Collected here are 11 crystals of space group Pmmm that contain iridium together with their lattice parameter b, bulk modulus and Debye temperature, as calculated in the unnamed plane-wave code with PBEsol.

```
crystal      b (Å)  bulk modulus (GPa)  elastic Debye temperature (K)
AlNiCuIr     4.036                 220                            388
Al4NiPtIrRu  5.812                 212                            421
AlCoNiIr     3.654                 216                            402
RhIrWMo      3.868                 332                            456
TiIrSi2      3.857                 204                            281
AlIrWMo      4.205                 268                            376
AlFeNiIr     3.808                 216                            394
Al4CoNi2Ir   5.769                 195                            477
Al4NiIr2Ru   5.840                 221                            482
IrRuWMo      3.883                 335                            436
PtIrWMo      3.854                 336                            433
```

Sorting the crystals by bulk modulus leaves their Debye temperature without any recognisable pattern. The bulk modulus ranges from 195 GPa for Al4CoNi2Ir up to 336 GPa for PtIrWMo.